Calculated values of defect formation energy and outward shift of the neighbours are given below for 9 point defects in crystals that contain gallium. All calculations used PBEsol and were run in VASP 6.6.1.

| crystal | crystal structure | defect | defect formation energy (eV) | mean outward shift of neighbours (Å) |
|---|---|---|---|---|
| GaAlN2 | P3m1 | Ga-on-Al antisite, −2% biaxial strain in the (0001) plane, cell of 36 atoms | 1.815 | 0.05 |
| GaAlP2 | Cm | P vacancy (site 2 of 6), cell of 35 atoms | 3.490 | -0.16 |
| AlGa4PN4 | R3m | Ga vacancy (site 1 of 4), cell of 29 atoms | -0.232 | 0.04 |
| Sc3GaIn3N7 | R3m | N vacancy (site 2 of 7), cell of 41 atoms | 1.299 | 0.08 |
| LaGa2 | Cmmm | Ga vacancy, −2.4% biaxial strain in the (11-20) plane, cell of 23 atoms | 2.004 | -0.06 |
| Mg2GaNi3 | R-3m | Ga-on-Ni antisite, cell of 24 atoms | -0.067 | 0.04 |
| Ga5As4P | R3m | P-on-As antisite (site 4 of 4), cell of 30 atoms | -0.162 | -0.07 |
| AlGa2InO6 | R3 | In-on-Ga antisite (site 1 of 2), cell of 40 atoms | 1.336 | 0.12 |
| Ga4As3P | P-43m | As-on-P antisite, cell of 32 atoms | 0.135 | 0.07 |

The largest outward shift of the neighbours belongs to the In-on-Ga antisite in AlGa2InO6 (0.12 Å) and the smallest to the P vacancy in GaAlP2 (-0.16 Å). The defect formation energy shows no clear dependence on the outward shift of the neighbours in these results.

Defect energies are given for neutral defects, with atoms exchanged with the pure elements.